# Calculated Debye temperature, Young's modulus and elastic constant C33 of crystals that contain ruthenium

The following table holds the Debye temperature, Young's modulus and elastic constant C33 of 14 crystals that contain ruthenium. The values come from calculations in UPET with PET-OMat-S.

```
crystal     structure  elastic Debye temperature (K)  Young's modulus (GPa)  C33 (GPa)
TiNiRuW          P4mm                            357                 204.25     255.04
CoCuRu2         P-6m2                            459                 282.97     367.62
Co3Cu5Ru2       P-6m2                            412                 200.84     287.87
Hf2NiRu        P4/mmm                            278                 155.87     215.28
Nb2Co3Ru     P6_3/mmc                            422                 229.26     319.11
RuMoN2       P6_3/mmc                            542                 302.30     562.09
TiNbRu2        P4/mmm                            397                 216.55     302.60
RuMo3Si4        P-6m2                            498                 248.45     353.54
NiRuSi4          R-3m                            342                  89.50     226.43
Co2Ni3Ru3       P-4m2                            455                 261.76     293.38
NiAgRu2        I4/mmm                            326                 164.18     248.95
HfRuN2          P-3m1                            402                 221.22     480.19
Ru2W            P-3m1                            296                 186.76     467.55
Li3PdRu3O8       R-3m                            309                  66.33     131.18
```

The Young's modulus ranges from 66.33 GPa for Li3PdRu3O8 to 302.30 GPa for RuMoN2. The Debye temperature and the Young's modulus tend to rise together: where the Debye temperature is higher, the Young's modulus is mostly higher as well. The tendency does not hold for NiRuSi4 compared with Ru2W. Although the Debye temperature of NiRuSi4 is higher, at 342 K against 296 K, its Young's modulus of 89.50 GPa is lower than the 186.76 GPa of Ru2W.